Calculated change in volume per atom and distance to the site's neighbours for nickel-doped crystals

For 14 nickel-doped crystals, the change in volume per atom and distance to the site's neighbours were calculated with EAM using LAMMPS 22 Jul 2025, and the results are collected below.

```
crystal,crystal structure,defect,change in volume (%),mean distance to neighbours (Å)
Au,fcc,"Ni-doped, cell of 27 atoms",-1.2,2.838
Ta,bcc,"Ni-doped, cell of 32 atoms",-1.1,2.794
Ti,hcp,"Ni-doped, cell of 36 atoms",-1.1,2.881
AuPt7,Fm-3m,"Ni-doped, cell of 32 atoms",-0.9,2.740
AuPt,R-3m,"Ni-doped, cell of 32 atoms",-0.8,2.788
Pd2Pt,P-3m1,"Ni-doped, cell of 24 atoms",-0.7,2.729
Pd,fcc,"Ni-doped, cell of 27 atoms",-0.7,2.724
Ta2Cu3,I4/mmm,"Ni-doped, cell of 25 atoms",-0.6,2.654
AlPt,P2_13,"Ni-doped, cell of 64 atoms",-0.4,2.585
CuAu,P4/mmm,"Ni-doped, cell of 32 atoms",-0.2,2.722
FeCo,R-3m,"Ni-doped, cell of 32 atoms",-0.2,2.519
FePd3,Cu3Au type,"Ni-doped, cell of 32 atoms",0.0,2.707
Al7Co,P-6m2,"Ni-doped, cell of 32 atoms",0.1,2.638
Al5Co2,P6_3/mmc,"Ni-doped, cell of 28 atoms",1.1,2.763
```

The distance to the site's neighbours ranges from 2.519 Å for Ni-doped FeCo up to 2.881 Å for Ni-doped Ti. In general, where the distance to the site's neighbours is larger, the change in volume per atom is smaller, with some exceptions.

It does not hold for Ni-doped Al5Co2 and Ni-doped Ta2Cu3. Here the crystal with the larger distance to the site's neighbours, Ni-doped Al5Co2 (2.763 Å against 2.654 Å), is also the one whose change in volume per atom is larger (1.1 % against −0.6 %). Ni-doped FePd3 and Ni-doped AlPt are a further exception. Ni-doped FePd3 has the larger distance to the site's neighbours (2.707 Å against 2.585 Å), yet its change in volume per atom is larger (0.0 % against −0.4 %).